# Crystals that contain yttrium compared by band gaps

The table below lists the band gaps of 17 crystals that contain yttrium, as calculated with PBEsol in VASP. The geometries were not optimised in this step, having previously been relaxed with PBE. It should be kept in mind that the mean atomic mass is determined by the formula, not by the calculations.

```json
[
  {"crystal": "Y4BrCl3O4", "structure": "I4mm", "mean atomic mass (u)": 50.49, "band gap (eV)": 4.734},
  {"crystal": "Y4Br3ClO4", "structure": "I4mm", "mean atomic mass (u)": 57.90, "band gap (eV)": 4.552},
  {"crystal": "YBrO", "structure": "P4/nmm", "mean atomic mass (u)": 61.60, "band gap (eV)": 4.472},
  {"crystal": "Y2O3", "structure": "R-3c", "mean atomic mass (u)": 45.16, "band gap (eV)": 4.384},
  {"crystal": "LaYTa2O8", "structure": "C2", "mean atomic mass (u)": 59.81, "band gap (eV)": 3.998},
  {"crystal": "YMgScO4", "structure": "Aem2", "mean atomic mass (u)": 31.74, "band gap (eV)": 3.561},
  {"crystal": "YAlGaN3", "structure": "Cm", "mean atomic mass (u)": 37.94, "band gap (eV)": 2.334},
  {"crystal": "KYS2", "structure": "R-3m", "mean atomic mass (u)": 48.03, "band gap (eV)": 2.249},
  {"crystal": "YAl3N4", "structure": "C2/m", "mean atomic mass (u)": 28.23, "band gap (eV)": 1.737},
  {"crystal": "YAlSe3", "structure": "R3c", "mean atomic mass (u)": 70.56, "band gap (eV)": 1.466},
  {"crystal": "YIn2N3", "structure": "Cmcm", "mean atomic mass (u)": 60.09, "band gap (eV)": 0.465},
  {"crystal": "Y2In3BAs6", "structure": "Cm", "mean atomic mass (u)": 81.88, "band gap (eV)": 0.000},
  {"crystal": "YCd4SbSO3", "structure": "P4mm", "mean atomic mass (u)": 74.04, "band gap (eV)": 0.000},
  {"crystal": "YBe2BrN2", "structure": "P-6m2", "mean atomic mass (u)": 35.81, "band gap (eV)": 0.000},
  {"crystal": "YAuS3", "structure": "C2/c", "mean atomic mass (u)": 76.41, "band gap (eV)": 0.000},
  {"crystal": "YTiO3", "structure": "R3c", "mean atomic mass (u)": 36.95, "band gap (eV)": 0.000},
  {"crystal": "YSc4N5", "structure": "C2/m", "mean atomic mass (u)": 33.88, "band gap (eV)": 0.000}
]
```

The mean atomic mass and the band gap show no discernible correlation here. The band gaps reported here were obtained with PBEsol, which usually gives values smaller than measured ones.